# Films that contain nickel: calculated density of states near the Fermi level and maximum atomic spin moment

Here we look at 21 films that contain nickel. Their density of states near the Fermi level and maximum atomic spin moment, given in the table, come from calculations with PBE carried out in FLEUR. The calculations were done on structures relaxed beforehand with a separate method, PBEsol.

```
crystal            crystal structure                     film  DOS within 0.2 eV of the Fermi level (states/eV per atom)  max. spin moment of an atom (μB)
MnNi2Sb(110)                 Heusler                    4.2 Å                                                       0.75                              3.72
MnFe2Ni3(110)                      –  10 Å, Mn at the surface                                                       0.80                              3.70
MnNi(110)                  CsCl type                    4.1 Å                                                       0.66                              3.52
MnNi3(111)                Cu3Au type                    8.1 Å                                                       1.17                              3.46
Fe2CoNi(110)                       –   8 Å, Ni at the surface                                                       0.87                              2.96
FeNi(110)                     P4/mmm                    3.5 Å                                                       1.02                              2.90
Fe3Ni2(10-11)                   R-3m                    9.9 Å                                                       1.17                              2.82
Fe2Ni(10-11)               CdI2 type                    9.9 Å                                                       1.15                              2.80
Fe2Co3Ni3(111)                     –   8 Å, Co at the surface                                                       0.96                              2.78
Fe3Ni(111)                Cu3Au type                   10.0 Å                                                       1.25                              2.62
AlFe2Ni3(110)                      –  10 Å, Al at the surface                                                       0.69                              2.53
Fe3Ni3Ge2(111)                     –   8 Å, Ni at the surface                                                       1.07                              2.19
Al2CoNiCu2(10-10)                  –   7 Å, Co at the surface                                                       0.82                              1.13
NiPd(11-20)                     R-3m                    8.0 Å                                                       1.58                              0.93
NiPt3(001)                      C2/c                    8.9 Å                                                       1.66                              0.91
NiPt(11-20)                     R-3m                    8.0 Å                                                       1.63                              0.91
Ni3Pt(111)                Cu3Au type                    4.2 Å                                                       1.66                              0.79
Ni2Pt(001)                         –  10 Å, Pt at the surface                                                       1.52                              0.70
NiCu(10-10)                     R-3m                    5.7 Å                                                       1.05                              0.61
Ni3Cu(111)                Cu3Au type                    4.0 Å                                                       1.34                              0.59
Cr5Ni2(001)                        –  10 Å, Ni at the surface                                                       1.22                              0.00
```

The maximum atomic spin moment is largest for MnNi2Sb(110), at 3.72 μB, and smallest for Cr5Ni2(001), at 0.00 μB. There is a general tendency for the maximum atomic spin moment to be smaller in crystals whose density of states near the Fermi level is higher, even if not every pair follows it. MnNi3(111) and Al2CoNiCu2(10-10) go against this tendency. MnNi3(111) has the higher density of states near the Fermi level (1.17 states/eV per atom against 0.82 states/eV per atom), yet its maximum atomic spin moment is larger: 3.46 μB against 1.13 μB. For the 4 crystals that contain manganese, the maximum atomic spin moment averages 3.60 μB, whereas the remaining crystals have a mean of 1.66 μB. Although the density of states near the Fermi level of Fe3Ni3Ge2(111) (1.07 states/eV per atom) is close to that of NiCu(10-10) (1.05 states/eV per atom), the two crystals differ clearly in maximum atomic spin moment, with 2.19 μB and 0.61 μB.